### Calculated electron affinity, ionisation energy and band gap of films that contain selenium

Please find below the electron affinity, ionisation energy and band gap of 10 films that contain selenium, which I calculated with PBE in CP2K. Before these calculations, the structures were relaxed with LDA.

```
crystal	crystal structure	film	electron affinity (eV)	ionisation energy (eV)	band gap (eV)
LiSbSe2(010)	Cm	11.2 Å	4.6	4.82	0.2
PdPtSe2S2(010)	P2_1/c	5.6 Å	4.9	5.12	0.3
TlSe(101)	I4/mcm	10.3 Å	4.4	4.93	0.5
Pb2TeSe(11-20)	R-3m	4.4 Å	3.4	4.60	1.2
Cd3Te2Se(11-20)	P3m1	8.9 Å	3.7	5.28	1.6
Bi2SeO2(101)	I4/mmm	7.3 Å	2.8	4.64	1.8
ZnSe(110)	zinc blende	11.8 Å	3.7	5.55	1.9
K2Se(111)	antifluorite	8.6 Å	1.2	3.36	2.1
Zn5Se2S3(11-20)	R3m	5.7 Å	3.4	5.88	2.5
Mg2SeS(11-20)	R3m	6.1 Å	3.3	6.14	2.8
```

The largest band gap belongs to Mg2SeS(11-20) (2.8 eV), and the smallest band gap to LiSbSe2(010) (0.2 eV). The band gap and the electron affinity tend to move in opposite directions: crystals with a larger band gap mostly show a smaller electron affinity.

For Zn5Se2S3(11-20) and Bi2SeO2(101) the tendency is reversed. The band gap is 2.5 eV for Zn5Se2S3(11-20) and 1.8 eV for Bi2SeO2(101), while the electron affinity is 3.4 eV and 2.8 eV, so that the electron affinity of Zn5Se2S3(11-20) is larger despite its larger band gap. Another exception is ZnSe(110), whose band gap of 1.9 eV is larger than that of Pb2TeSe(11-20) (1.2 eV), while its electron affinity (3.7 eV) is nonetheless larger than the value for Pb2TeSe(11-20) (3.4 eV).